Computed densities of states near the Fermi level of selected crystals of four elements

The table lists the densities of states near the Fermi level of 9 crystals of four elements, calculated with LDA (VWN) in FLEUR MaX-R8.1. Prior to these calculations, the crystal structures were relaxed with PBE+D3(BJ). The column of mean atomic masses follows from the formulas and requires no calculation of the crystals.

```
crystal	structure	mean atomic mass (u)	DOS within 0.2 eV of the Fermi level (states/eV per atom)
GaTlTeSe	P-3m1	120	0.1
CdHgAsCl	P3m1	106	0.2
TaWSe2S2	P-6m2	98	0.5
ReSnSe3S	P3m1	96	0.6
PtSnSe2S2	C2/m	89	0.1
ReMoSe2S2	Cm	84	0.4
NaLiNbSe2	P3m1	56	0.4
NaLiNbS2	P3m1	37	0.4
NaLiNbO2	P3m1	31	0.3
```

For the 5 crystals that contain sulfur, the mean density of states near the Fermi level is 0.4 states/eV per atom. For the remaining crystals it is 0.2 states/eV per atom. The data give no indication of a systematic dependence of the mean atomic mass on the density of states near the Fermi level.